Calculated elastic constant C11 and elastic constant C13 for crystals of space group R3m that contain oxygen

I calculated the elastic constant C11 and elastic constant C13 of 14 crystals of space group R3m that contain oxygen with SevenNet-0. The program used was SevenNet. The results are collected in the table.

| crystal | C11 (GPa) | C13 (GPa) |
|---|---|---|
| CuSbSeO | 76.80 | 31.12 |
| LiHg5O3F5 | 64.82 | 38.28 |
| BaHfO2 | 129.13 | 38.50 |
| Zr2SnPbO6 | 193.98 | 59.87 |
| Zn4SnO5 | 110.41 | 60.37 |
| Li2V3MnO8 | 172.94 | 68.16 |
| MgZn2CdO4 | 164.23 | 80.15 |
| SmYO2F2 | 200.46 | 81.49 |
| BaHfO2F2 | 137.32 | 88.15 |
| Zn2Ga2CdO6 | 185.72 | 102.06 |
| Zn3AlGaO6 | 215.65 | 102.64 |
| Al2Cd3O6 | 130.36 | 108.56 |
| YZnGaO4 | 210.02 | 120.91 |
| YAlO3 | 228.85 | 140.44 |

The columns for elastic constant C13 and elastic constant C11 show a trend. The elastic constant C11 mostly increases as the elastic constant C13 increases. Comparing Al2Cd3O6 and Zr2SnPbO6 shows an exception. The elastic constant C13 is higher for Al2Cd3O6 (108.56 GPa) than for Zr2SnPbO6 (59.87 GPa). The elastic constant C11, however, is lower for Al2Cd3O6 (130.36 GPa) than for Zr2SnPbO6 (193.98 GPa).